Volume per atom and density across crystals that contain fluorine

I ran 13 crystals that contain fluorine through SevenNet 0.13.0 at the SevenNet-0 level. The table gives their volume per atom and density. The mean atomic mass column comes straight from the formula, not from the calculations.

| crystal | volume per atom (Å³) | density (g/cm³) | mean atomic mass (u) |
|---|---|---|---|
| Cs4Sn3PbF12 (Im-3m) | 22.51 | 4.9 | 66.1 |
| Rb2ClF (P4/mmm) | 31.31 | 3.0 | 56.3 |
| Rb2ReF6 (P-3m1) | 17.71 | 4.9 | 52.3 |
| Sr2ScS3F (I4mm) | 24.60 | 3.2 | 47.9 |
| KBaGeO3F (P-6m2) | 22.27 | 3.4 | 45.2 |
| Sb3O7F (Cmmm) | 12.45 | 6.0 | 45.1 |
| ZrNF (half-Heusler) | 11.91 | 5.8 | 41.4 |
| CoPdF4 (Cmmm) | 13.20 | 5.1 | 40.2 |
| K3CeF6 (Fm-3m) | 22.48 | 2.7 | 37.1 |
| CoF2 (P4_2/mnm) | 12.13 | 4.4 | 32.3 |
| GaF3 (ReO3 type) | 13.91 | 3.8 | 31.7 |
| CaZnF4 (P4/mmm) | 12.38 | 4.1 | 30.2 |
| LiFeF4 (I4_1/amd) | 11.55 | 3.3 | 23.1 |

Crystals with a larger volume per atom mostly have a higher mean atomic mass as well. It's a tendency, not a rule. Compare GaF3 with ZrNF. GaF3 has a larger volume per atom (13.91 Å³ against 11.91 Å³). Its mean atomic mass, though, is lower: 31.7 u against 41.4 u. The volume per atom is almost equal for Cs4Sn3PbF12 (22.51 Å³) and K3CeF6 (22.48 Å³). The mean atomic mass is not. It is 66.1 u for Cs4Sn3PbF12 and 37.1 u for K3CeF6.